**Calculated formation energy, volume per atom and band gap of crystals of four elements**

We calculate the formation energy, volume per atom and band gap of 8 crystals of four elements with r2SCAN, using VASP, and collect the values in the table below.

| crystal | structure | formation energy (eV/atom) | volume per atom (Å³) | band gap (eV) |
|---|---|---|---|---|
| K6Au2Si3Ge5 | Pm | -0.27 | 29.90 | 0.814 |
| Mg3Pb5SeS7 | R3m | -0.97 | 23.49 | 0.286 |
| InCd2CuS4 | I-42m | -0.71 | 23.27 | 0.613 |
| Cu3Au2PdSn6 | R3 | -0.13 | 20.35 | 0.000 |
| Zr2Ta5NbSi4 | Cmm2 | -0.64 | 16.77 | 0.000 |
| AlInSb2N4 | P-4m2 | 0.22 | 15.52 | 0.000 |
| Si4Ge2Sn3C5 | Cm | 0.38 | 15.16 | 0.000 |
| BaSrMn2O6 | P-6m2 | -2.59 | 13.15 | 1.195 |

A larger band gap tends to go with a lower formation energy in this table. K6Au2Si3Ge5 departs from this tendency: its band gap is larger than that of Mg3Pb5SeS7 (0.814 eV against 0.286 eV), yet its formation energy is higher (-0.27 eV/atom against -0.97 eV/atom).